**Computed density, minimum direct gap and effective electron mass of crystals that contain platinum**

Listed are 8 crystals that contain platinum with their density, minimum direct gap and effective electron mass, all calculated with rVV10 as implemented in the unnamed plane-wave code.

| crystal | structure | density (g/cm³) | minimum direct gap (eV) | electron mass (mₑ) |
|---|---|---|---|---|
| Pt4SeS3O4 | P3m1 | 9.35 | 0.7 | 0.6 |
| NiPtO4 | P-3m1 | 7.93 | 0.5 | 1.0 |
| HfPtS4 | C2/m | 6.51 | 0.8 | 0.4 |
| ZrPt3S8 | P-3m1 | 6.33 | 0.7 | 0.5 |
| PtSnS4 | P-3m1 | 5.74 | 1.2 | 0.4 |
| PtSnS4 | C2/m | 5.66 | 1.2 | 0.4 |
| ZrPtS4 | P2/m | 5.43 | 0.8 | 0.4 |
| PtSn3S8 | P-3m1 | 4.99 | 1.2 | 0.6 |

In general, the minimum direct gap is smaller where the density is higher. PtSnS4 (P-3m1) and ZrPtS4 go against this tendency: PtSnS4 (P-3m1) has the higher density (5.74 g/cm³ against 5.43 g/cm³), yet its minimum direct gap is larger (1.2 eV against 0.8 eV). The mean density is 5.46 g/cm³ for the 3 crystals that contain tin and 7.11 g/cm³ for all others.